## Surface energy, band gap and electron affinity for a set of films that contain cadmium

Listed below are 11 films that contain cadmium. For each, the surface energy, band gap and electron affinity were obtained by calculation with PBE in GPAW with local orbitals.

```
crystal           crystal structure    film  surface energy (J/m²)  band gap (eV)  electron affinity (eV)
Cd3Te2Se(11-20)                P3m1   4.6 Å                  0.236           2.12                    3.35
HgCdSe2(11-20)                 P3m1   6.6 Å                  0.248           1.37                    4.31
MgCdSeS(11-20)                 P3m1   4.2 Å                  0.371           2.86                    3.43
CdMoSnO6(11-20)                P312   8.0 Å                  0.938           1.44                    5.77
BeCdHgTe3(11-20)               P3m1   4.5 Å                  0.157           2.04                    3.31
CdS(110)                zinc blende   6.3 Å                  0.461           1.79                    4.15
CdTe(10-10)                wurtzite   4.0 Å                  0.225           1.88                    3.42
Cd2HgSeS2(11-20)               P3m1   8.5 Å                  0.311           1.23                    4.54
ZnCdTe2(11-20)                 P3m1   4.5 Å                  0.215           2.64                    2.90
CdF2(111)                  fluorite  15.8 Å                  0.467           2.98                    5.16
Cd2SeS(11-20)                  P3m1   6.4 Å                  0.361           1.87                    4.10
```

The surface energy and the electron affinity tend to rise together across the table. The tendency does not hold for MgCdSeS(11-20) and HgCdSe2(11-20). With a surface energy of 0.371 J/m², MgCdSeS(11-20) exceeds HgCdSe2(11-20) (0.248 J/m²), but the electron affinity of MgCdSeS(11-20), 3.43 eV, is smaller than that of HgCdSe2(11-20), 4.31 eV. The electron affinity ranges from 2.90 eV for ZnCdTe2(11-20) to 5.77 eV for CdMoSnO6(11-20). Of the crystals listed, 4 contain tellurium. Their mean electron affinity is 3.25 eV, while that of the others is 4.49 eV.